Computed surface energy and mean nearest-neighbour distance for a set of films that contain tellurium

Using LAMMPS, we computed the surface energy and mean nearest-neighbour distance of 7 films that contain tellurium at the bond-order level. The results are listed in the table.

| crystal | crystal structure | film | surface energy (J/m²) | mean nearest-neighbour distance (Å) |
|---|---|---|---|---|
| ZnCd4Te5(11-20) | R3m | 9.1 Å | 0.58 | 2.7374 |
| Cd3Te2Se(010) | Imm2 | 6.7 Å | 0.59 | 2.6816 |
| Cd2TeSe(100) | Pmn2_1 | 8.9 Å | 0.64 | 2.6520 |
| ZnTe(110) | zinc blende | 17.2 Å | 0.74 | 2.6052 |
| CdTe(110) | zinc blende | 6.9 Å | 0.57 | 2.7967 |
| ZnCd2Te3(010) | Imm2 | 20.2 Å | 0.59 | 2.6827 |
| ZnCdTe2(110) | I-42d | 11.1 Å | 0.65 | 2.6566 |

A higher surface energy is, for most of the crystals, accompanied by a smaller mean nearest-neighbour distance. For ZnCdTe2(110) and Cd2TeSe(100) the trend is reversed: ZnCdTe2(110) has the higher surface energy of the two (0.65 J/m² against 0.64 J/m²), while its mean nearest-neighbour distance is larger (2.6566 Å against 2.6520 Å). Values of the mean nearest-neighbour distance span the interval between 2.6052 Å, found for ZnTe(110), and 2.7967 Å, found for CdTe(110).